The minimum direct gaps of 7 crystals of space group P4/mmm were computed with PBEsol+U in Quantum ESPRESSO. The table collects the results. Before these calculations, the structures were relaxed with PBEsol. The mean atomic mass needs no calculation. It follows from the formula.

```
crystal    mean atomic mass (u)  minimum direct gap (eV)
Sr2ZrTiO6                 41.03                     2.44
Ba2ZrTiO6                 50.97                     2.36
Ca2ZrTiO6                 31.52                     2.28
CaTi2SnO6                 35.05                     1.99
SrTi2SnO6                 39.81                     1.92
Ti2GeSnO6                 38.31                     1.70
Ti2SnPbO6                 51.76                     1.55
```

We find no clear link between the mean atomic mass and the minimum direct gap here. For the 3 crystals that contain zirconium, the mean minimum direct gap is 2.36 eV, against 1.79 eV for the rest.